## Density and volume per atom across a set of crystals of two elements

What follows is a table of 10 crystals of two elements together with their density and volume per atom. The values are not measured but calculated, using r2SCAN as implemented in the unnamed plane-wave code. The column of mean atomic masses is derived from the formulae and does not depend on the calculations.

| crystal | mean atomic mass (u) | density (g/cm³) | volume per atom (Å³) |
|---|---|---|---|
| Yb2F (I4/mmm) | 121.7 | 9.0 | 22.6 |
| CdSe (NiAs type) | 95.7 | 6.8 | 23.3 |
| YP (rock salt) | 59.9 | 4.3 | 22.9 |
| ZrC (CsCl type) | 51.6 | 6.9 | 12.4 |
| ZnS2 (Pa-3) | 43.2 | 4.1 | 17.5 |
| FeSi (zinc blende) | 42.0 | 3.7 | 19.0 |
| GaSi2 (P4_2/nmc) | 42.0 | 4.0 | 17.3 |
| CuF (P6_3/mmc) | 41.3 | 5.1 | 13.5 |
| TiO (P-62m) | 31.9 | 5.0 | 10.6 |
| AlO3 (I4/mmm) | 18.7 | 3.9 | 8.0 |

The largest volume per atom in the table belongs to CdSe and the smallest to AlO3, the two values being 23.3 Å³ and 8.0 Å³. The volume per atom and the mean atomic mass tend to go together: where the volume per atom is larger, the mean atomic mass is mostly higher as well. Compare FeSi and ZrC. Although the volume per atom of FeSi is larger (19.0 Å³ against 12.4 Å³), its mean atomic mass (42.0 u) is lower than the 51.6 u of ZrC. A similar volume per atom does not imply a similar mean atomic mass, as Yb2F and YP show: their volumes per atom of 22.6 Å³ and 22.9 Å³ nearly coincide, while their mean atomic masses are 121.7 u and 59.9 u.